Using tblite at the GFN1-xTB level, the density and lattice parameter a were obtained for 10 crystals of space group Ima2. They are listed below. The mean atomic mass needs no calculation beyond the formula itself. Bear in mind that some of these crystals exist only on paper, and calculations like these cannot tell whether all of them can be made.

```
crystal,density (g/cm³),mean atomic mass (u),a (Å)
Al2AsP,3.095,40.0,7.8601
GaAlP2,3.004,39.7,7.9161
AlGa2InAsP3,4.058,56.1,8.0355
B2PN,3.090,16.7,5.8482
GaAlAs2,4.488,61.6,8.0215
Al2GaInAsP3,3.715,50.8,8.0473
SiGe5Sn2,5.057,78.6,8.3724
In2AsP,5.114,83.9,8.5089
AlInP2,3.559,50.9,8.1270
Al3GaSbAs3,4.443,62.1,8.0347
```

The lattice parameter a and the mean atomic mass tend to rise together. The tendency does not hold for Al2GaInAsP3 and GaAlAs2. Although Al2GaInAsP3 has the larger lattice parameter a of the two (8.0473 Å, 8.0215 Å), its mean atomic mass of 50.8 u is lower than the 61.6 u of GaAlAs2. Of all the entries, In2AsP has the largest lattice parameter a, at 8.5089 Å. The smallest is that of B2PN, at 5.8482 Å.